Below are the mean nearest-neighbour distance, density of states near the Fermi level and work function of 12 films with (110) faces. Each value comes from a PBEsol calculation carried out in VASP.

| crystal | crystal structure | film | mean nearest-neighbour distance (Å) | DOS within 0.2 eV of the Fermi level (states/eV per atom) | work function (eV) |
|---|---|---|---|---|---|
| MgAu(110) | CsCl type | 18.4 Å | 2.799 | 0.317 | 4.1 |
| Li2GaIr(110) | F-43m | 10.5 Å | 2.504 | 0.327 | 3.9 |
| TaAlRu2(110) | P4/mmm | 8.7 Å | 2.588 | 0.583 | 4.7 |
| MgTa2CdN4(110) | – | 9 Å, Cd at the surface | 2.127 | 0.284 | 2.8 |
| Ni2Pt(110) | I4/mmm | 5.6 Å | 2.436 | 1.720 | 5.3 |
| Zr5Pt2Ru3(110) | – | 11 Å, Pt at the surface | 2.770 | 0.440 | 3.9 |
| Hf2Al3Co5(110) | – | 10 Å, Hf at the surface | 2.432 | 0.808 | 4.2 |
| Co(110) | fcc | 7.3 Å | 2.345 | 1.076 | 4.5 |
| MgIr2Si(110) | Heusler | 8.4 Å | 2.527 | 0.491 | 4.5 |
| W(110) | bcc | 13.5 Å | 2.688 | 0.618 | 4.9 |
| Ca2CdHg(110) | – | 10 Å, Cd at the surface | 3.174 | 0.767 | 3.3 |
| GdN(110) | rock salt | 8.7 Å | 2.332 | 0.159 | 2.4 |

At 1.720 states/eV per atom, the density of states near the Fermi level of Ni2Pt(110) is the highest in the table. At the other end stands GdN(110), whose density of states near the Fermi level of 0.159 states/eV per atom is the lowest. Crystals with a higher density of states near the Fermi level tend to have a larger work function as well. One exception is Hf2Al3Co5(110), which has a higher density of states near the Fermi level than TaAlRu2(110) (0.808 states/eV per atom against 0.583 states/eV per atom) but a smaller work function (4.2 eV against 4.7 eV).